A table of mean nearest-neighbour distance, work function and density of states near the Fermi level for films with (110) faces

This table collects calculated values for 13 films with (110) faces. The properties shown are mean nearest-neighbour distance, work function and density of states near the Fermi level, and every value comes from PBE calculations in the unnamed code.

```
crystal          crystal structure                     film  mean nearest-neighbour distance (Å)  work function (eV)  DOS within 0.2 eV of the Fermi level (states/eV per atom)
CoPt(110)                   P4/mmm                    5.7 Å                                 2.63                 5.1                                                       1.52
Al2CoRu(110)               Heusler                    8.3 Å                                 2.51                 4.7                                                       0.87
FeNi(110)                   P4/mmm                    7.0 Å                                 2.47                 4.6                                                       1.11
TaNbRu2(110)                P4/mmm                    6.5 Å                                 2.67                 4.6                                                       0.85
TiZn2Ni2Au(110)               P4mm                    4.2 Å                                 2.48                 4.3                                                       0.75
NbN(110)               zinc blende                    6.7 Å                                 2.00                 4.2                                                       0.22
VSiGe(110)                    F222                    4.1 Å                                 2.43                 4.1                                                       0.65
TiAl(110)                   P4/mmm                   12.0 Å                                 2.80                 4.1                                                       0.94
HfTa2Mo2C5(110)               C2/m                    8.9 Å                                 2.07                 4.0                                                       0.42
Hf4MnCuPt2(110)                  –   9 Å, Mn at the surface                                 2.67                 3.9                                                       0.83
Hf2NbSi6(110)                    –  11 Å, Nb at the surface                                 2.52                 3.7                                                       0.45
TiTaSi4(110)                  C2/m                    6.9 Å                                 2.48                 3.7                                                       0.65
Ta2Nb4C3(110)                 C2/m                    9.2 Å                                 2.14                 3.3                                                       0.59
```

The density of states near the Fermi level and the mean nearest-neighbour distance tend to go together here. In most cases, a crystal whose density of states near the Fermi level is higher also has a mean nearest-neighbour distance that is larger, although there can be exceptions. We can see an exception when we compare FeNi(110) with Hf4MnCuPt2(110). FeNi(110) has the higher density of states near the Fermi level (1.11 states/eV per atom against 0.83 states/eV per atom), and yet its mean nearest-neighbour distance of 2.47 Å is smaller than the 2.67 Å of Hf4MnCuPt2(110). We find another exception in TiZn2Ni2Au(110) and Hf2NbSi6(110). Although the density of states near the Fermi level is higher for TiZn2Ni2Au(110) (0.75 states/eV per atom) than for Hf2NbSi6(110) (0.45 states/eV per atom), the mean nearest-neighbour distance of TiZn2Ni2Au(110), 2.48 Å, is smaller than that of Hf2NbSi6(110), which is 2.52 Å. The mean nearest-neighbour distance spans a range from 2.00 Å for NbN(110) up to 2.80 Å for TiAl(110). These are the smallest and largest values in the table.